We start from 7 crystals of space group P4/mmm. For each of them the table gives the elastic constant C12, elastic constant C13, mean nearest-neighbour distance and Young's modulus, calculated at the MACE-MPA-0+D3(BJ) level with MACE.

| crystal | C12 (GPa) | C13 (GPa) | mean nearest-neighbour distance (Å) | Young's modulus (GPa) |
|---|---|---|---|---|
| BaSrTeO | 33.6 | 10.3 | 3.08 | 68 |
| BaCaSn2O6 | 89.3 | 79.4 | 2.21 | 212 |
| TiSnPb2O6 | 118.3 | 109.1 | 2.14 | 220 |
| BaTiAl2O6 | 156.5 | 100.6 | 1.99 | 238 |
| La2ZnSiO6 | 127.3 | 118.0 | 1.99 | 240 |
| BaHfAl2O6 | 174.3 | 109.1 | 2.00 | 246 |
| BaZrAl2O6 | 154.7 | 102.5 | 2.01 | 289 |

Compare the Young's modulus with the elastic constant C12: where one is higher, the other is usually higher too. The tendency does not hold for La2ZnSiO6 and BaTiAl2O6. The Young's modulus of La2ZnSiO6 is higher, 240 GPa against 238 GPa, but its elastic constant C12, 127.3 GPa, is lower than that of BaTiAl2O6, 156.5 GPa. If we take only the 3 crystals that contain aluminium, we find a mean elastic constant C12 of 161.8 GPa, compared with 92.1 GPa for all others.